Calculated electron affinity, ionisation energy and band gap for films with (110) faces

For 7 films with (110) faces, electron affinity, ionisation energy and band gap were calculated with HSE06 using VASP and are tabulated below. Before these calculations, each structure was relaxed with PBEsol.

| crystal | crystal structure | film | electron affinity (eV) | ionisation energy (eV) | band gap (eV) |
|---|---|---|---|---|---|
| CsCl(110) | rock salt | 4.9 Å | 1.06 | 6.61 | 5.543 |
| Si2N2O(110) | Cmc2_1 | 9.4 Å | 2.52 | 7.66 | 5.142 |
| CsI(110) | CsCl type | 12.7 Å | 1.21 | 5.62 | 4.418 |
| ZrNF(110) | half-Heusler | 5.5 Å | 1.84 | 5.53 | 3.685 |
| La2YCu3O6(110) | C2/m | 7.2 Å | 1.35 | 5.00 | 3.654 |
| SnSeS(110) | I4_1md | 5.3 Å | 4.42 | 6.05 | 1.630 |
| Ga2BiSb(110) | – | 9 Å, Bi at the surface | 3.44 | 4.36 | 0.925 |

In most cases a crystal with a larger band gap also has a higher ionisation energy. Compared with SnSeS(110), ZrNF(110) has the larger band gap (3.685 eV against 1.630 eV), yet its ionisation energy of 5.53 eV is lower than the 6.05 eV of SnSeS(110). Of all entries, CsCl(110) has the largest band gap and Ga2BiSb(110) the smallest band gap, at 5.543 eV and 0.925 eV.